Here are calculated values for 6 crystals of space group P-4m2 that contain phosphorus, covering formation energy, lattice parameter a and minimum direct gap, obtained with LAK using VASP 6.6.1. The mean atomic mass does not depend on the calculations at all, as it is fixed by the formula.

```
crystal	mean atomic mass (u)	formation energy (eV/atom)	a (Å)	minimum direct gap (eV)
Ga2PN	46.1	-0.3805	3.57	0.3
B2PN	16.7	-0.3117	2.92	1.1
ZnSnP2	61.5	-0.3095	4.05	1.2
ZnSiP2	38.9	-0.3772	3.75	1.3
Ga3InP4	56.0	-0.5318	3.97	2.0
Al2AsP	40.0	-0.6646	3.97	2.2
```

ZnSnP2 has the largest lattice parameter a in the table at 4.05 Å, while B2PN has the smallest at 2.92 Å. On the whole, a higher mean atomic mass goes along with a larger lattice parameter a in this set. One pair that goes against the trend is Ga2PN and ZnSiP2. The mean atomic mass is 46.1 u for Ga2PN and 38.9 u for ZnSiP2, while the lattice parameter a is 3.57 Å and 3.75 Å, so the lattice parameter a of Ga2PN is smaller despite its higher mean atomic mass.